For 8 crystals that contain fluorine, the table shows the volume per atom and density. These were obtained from PBEsol calculations in the unnamed plane-wave code. The mean atomic mass is not a result of the calculations. It follows from the formula.

```
crystal,volume per atom (Å³),mean atomic mass (u),density (g/cm³)
LiF (zinc blende),10.0,13,2.15
Na2HF4 (P2/m),13.2,18,2.21
NaF (rock salt),12.4,21,2.81
CaF2 (Pmc2_1),13.9,26,3.10
KCdCO3F (P-6c2),14.5,33,3.77
YOF (P4/nmm),13.1,41,5.23
AgF (zinc blende),18.8,63,5.59
TaF3 (ReO3 type),17.0,59,5.82
```

At the top of the range in density stands TaF3, with 5.82 g/cm³. At the bottom stands LiF, with 2.15 g/cm³. The density and the mean atomic mass tend to rise together. Where the density is higher, the mean atomic mass is mostly higher too. Compare TaF3 with AgF. The density is higher for TaF3 (5.82 g/cm³) than for AgF (5.59 g/cm³). Still, the mean atomic mass of TaF3 is lower, at 59 u against 63 u. The atoms of AgF occupy more space than those of TaF3, at 18.8 Å³ against 17.0 Å³ per atom. This outweighs their greater mass. So AgF is the less dense crystal.